**Crystals of space group C2/m: effective electron mass, formation energy and mean nearest-neighbour distance**

Collected here are 12 crystals of space group C2/m together with their effective electron mass, formation energy and mean nearest-neighbour distance, as calculated in VASP 6.6.1 with PBEsol.

<table>
<tr><th>crystal</th><th>electron mass (mₑ)</th><th>formation energy (eV/atom)</th><th>mean nearest-neighbour distance (Å)</th></tr>
<tr><td>ScIn2BN4</td><td>0.133</td><td>−0.0003</td><td>2.05</td></tr>
<tr><td>AlInCu2O4</td><td>0.507</td><td>−1.6169</td><td>1.89</td></tr>
<tr><td>NaAl3Ag2O6</td><td>0.330</td><td>−2.1326</td><td>2.07</td></tr>
<tr><td>Li2LuBiS4</td><td>0.362</td><td>−1.3191</td><td>2.67</td></tr>
<tr><td>Ti2SiGeO8</td><td>0.657</td><td>−2.6963</td><td>1.85</td></tr>
<tr><td>Y2Ge2O7</td><td>0.447</td><td>−2.7118</td><td>1.84</td></tr>
<tr><td>VZn2AsO7</td><td>2.580</td><td>−1.7289</td><td>1.78</td></tr>
<tr><td>Y3GaCu4O8</td><td>0.676</td><td>−2.1243</td><td>1.90</td></tr>
<tr><td>Zn2Al2GaInO8</td><td>0.268</td><td>−2.1973</td><td>1.96</td></tr>
<tr><td>Ca6Si2SO</td><td>0.223</td><td>−1.2507</td><td>2.52</td></tr>
<tr><td>YGa3Cu4O8</td><td>0.484</td><td>−1.5872</td><td>1.89</td></tr>
<tr><td>Y6Sc4GaInN12</td><td>0.223</td><td>−1.5418</td><td>2.25</td></tr>
</table>

The effective electron mass and the mean nearest-neighbour distance largely run against each other: a larger effective electron mass usually comes with a smaller mean nearest-neighbour distance. Li2LuBiS4 and ScIn2BN4 provide a counterexample. The effective electron mass of Li2LuBiS4 is larger (0.362 mₑ against 0.133 mₑ), but the mean nearest-neighbour distance of Li2LuBiS4 is larger (2.67 Å against 2.05 Å). Of the crystals in the table, Li2LuBiS4 has the largest mean nearest-neighbour distance, at 2.67 Å, while VZn2AsO7 has the smallest, at 1.78 Å.